Overview of lattice parameter a and formation energy in crystals of space group P4mm that contain silicon

For 13 crystals of space group P4mm that contain silicon, the table gives the lattice parameter a and formation energy calculated with PBE in CP2K.

```
crystal       a (Å)  formation energy (eV/atom)
LaYPt4Si4    4.2667                      −1.084
SrZrNi4Si4   3.9311                      −0.631
Pd3PtSi4     3.4136                      −0.483
PtIr3Si4     3.3114                      −0.444
Ni3PtSi4     3.2456                      −0.423
Ta2Si3Ge     3.3107                      −0.330
Mo2Si3Ge     3.2534                      −0.325
BaHfFe2Si2   3.9558                      −0.317
Ni3PtSi2Ge2  3.3143                      −0.314
CaSc2Si2     4.8131                      −0.267
CoPtSiGe     3.3187                      −0.251
W2Si3Ge      3.2550                      −0.196
SrZrZn4Si4   4.1500                      −0.108
```

The largest lattice parameter a in the table belongs to CaSc2Si2 (4.8131 Å), the smallest to Ni3PtSi4 (3.2456 Å). For this set of crystals, lattice parameter a and formation energy vary without any clear connection. Of the crystals in the table, 5 contain germanium. Their mean lattice parameter a is 3.2904 Å, while the remaining ones average 3.8859 Å.

These results do not establish that all of the crystals can be made, and some exist only on paper.